The table lists the effective hole mass, band gap and effective electron mass of 6 crystals that contain lead. The values were calculated with HSE06 in VASP. The calculations used structures relaxed beforehand with r2SCAN. The mean atomic mass comes from the formula alone, not from the calculations.

\begin{tabular}{lrrrrr}
\hline
crystal & structure & hole mass (mₑ) & mean atomic mass (u) & band gap (eV) & electron mass (mₑ) \\
\hline
PbCl2 & Pnma & 1.67 & 93 & 4.87 & 0.90 \\
Pb2SO5 & C2/m & 1.56 & 66 & 4.30 & 0.58 \\
Pb4TeSO10 & Cm & 1.50 & 72 & 2.86 & 0.54 \\
Pb2TeO5 & C2/m & 1.34 & 78 & 2.73 & 0.58 \\
ZnPbSe2 & Pmn2\_1 & 0.67 & 108 & 1.85 & 0.45 \\
Pb8Te4SeS3 & R-3m & 0.14 & 146 & 1.02 & 0.15 \\
\hline
\end{tabular}

- Most crystals with a larger effective electron mass also show a larger band gap.
- The tendency does not hold for Pb2TeO5 and Pb4TeSO10. The effective electron mass of Pb2TeO5 is larger: 0.58 mₑ against 0.54 mₑ. But its band gap is smaller: 2.73 eV against 2.86 eV.
- PbCl2 has the largest effective electron mass in the table (0.90 mₑ). The smallest belongs to Pb8Te4SeS3 (0.15 mₑ).
- Averaged over the 3 crystals that contain sulfur, the effective electron mass is 0.42 mₑ. Averaged over the others, it is 0.64 mₑ.